# Fermi velocity, density of states near the Fermi level and basal-plane product of resistivity and mean free path of crystals that contain tungsten

Listed below are the Fermi velocity, density of states near the Fermi level and basal-plane product of resistivity and mean free path of 11 crystals that contain tungsten. All values were obtained from calculations with PBEsol in GPAW.

```
crystal  structure  mean Fermi velocity (×10⁵ m/s)  DOS within 0.2 eV of the Fermi level (states/eV per atom)  basal-plane product of resistivity and mean free path (×10⁻¹⁶ Ω m²)
WGe        WC type                           4.926                                                      0.291                                                               27.648
WP         WC type                           6.859                                                      0.380                                                               11.886
WSiGe2       P-4m2                           3.092                                                      0.987                                                               11.862
Ta2PtW      P4/mmm                           3.989                                                      0.774                                                                9.919
TaWMo         P3m1                           7.492                                                      0.462                                                                8.728
TaW2     CdI2 type                           7.770                                                      0.432                                                                8.637
WMoC           R3m                           5.822                                                      0.489                                                                7.315
TaWN          P3m1                           6.343                                                      0.571                                                                6.962
TiW2     CdI2 type                           3.770                                                      1.043                                                                6.440
PtWMo2      P4/mmm                           6.011                                                      0.809                                                                5.910
Cu2PtW      P4/mmm                           2.766                                                      1.196                                                                5.449
```

A larger basal-plane product of resistivity and mean free path tends to go with a lower density of states near the Fermi level in this table. WSiGe2 and WMoC run against this tendency. Although WSiGe2 has the larger basal-plane product of resistivity and mean free path (11.862 ×10⁻¹⁶ Ω m², compared with 7.315 ×10⁻¹⁶ Ω m² for WMoC), its density of states near the Fermi level of 0.987 states/eV per atom is higher than the 0.489 states/eV per atom of WMoC. Similarly, the tendency is not reproduced in the comparison of Ta2PtW with TaW2. Of the two, Ta2PtW has the larger basal-plane product of resistivity and mean free path (9.919 ×10⁻¹⁶ Ω m², compared with 8.637 ×10⁻¹⁶ Ω m² for TaW2), while its density of states near the Fermi level (0.774 states/eV per atom) is higher than that of TaW2 (0.432 states/eV per atom). The basal-plane product of resistivity and mean free path ranges from 5.449 ×10⁻¹⁶ Ω m² for Cu2PtW to 27.648 ×10⁻¹⁶ Ω m² for WGe. For WP and WSiGe2, the basal-plane product of resistivity and mean free path is almost equal (11.886 ×10⁻¹⁶ Ω m² and 11.862 ×10⁻¹⁶ Ω m²), while the density of states near the Fermi level is clearly not (0.380 states/eV per atom and 0.987 states/eV per atom).